The table lists the surface energy and density of states near the Fermi level of 9 films with (100) faces that contain vanadium, calculated with PBE in Quantum ESPRESSO.

```
crystal        crystal structure    film  surface energy (J/m²)  DOS within 0.2 eV of the Fermi level (states/eV per atom)
VCoCu(100)                  I4mm   4.5 Å                  2.469                                                      1.229
ZrVSi(100)                P4/nmm   5.5 Å                  2.458                                                      1.094
TaV(100)                    Cmmm   8.0 Å                  2.388                                                      1.134
VNi4Mo(100)                 C2/m   8.4 Å                  2.267                                                      1.000
TiVSi3Ge(100)                 C2   8.3 Å                  1.716                                                      0.633
VRuN(100)                  I-4m2  10.1 Å                  1.456                                                      0.708
NbVO4(100)               P-42_1m   9.4 Å                  0.821                                                      0.411
VMnO4(100)                  Cmmm   9.5 Å                  0.621                                                      0.208
VO2(100)                P4_2/mnm  11.5 Å                  0.446                                                      0.462
```

Highest value of surface energy: VCoCu(100), 2.469 J/m². Lowest value: VO2(100), 0.446 J/m². In most cases, a crystal whose surface energy is higher also has a higher density of states near the Fermi level. Compare ZrVSi(100) with TaV(100): the surface energy is 2.458 J/m² and 2.388 J/m², so ZrVSi(100) has the higher surface energy. The density of states near the Fermi level of ZrVSi(100) (1.094 states/eV per atom) is nevertheless lower than that of TaV(100) (1.134 states/eV per atom). Of the crystals in the table, 3 contain oxygen. Their mean surface energy is 0.629 J/m², against 2.126 J/m² for the remaining ones.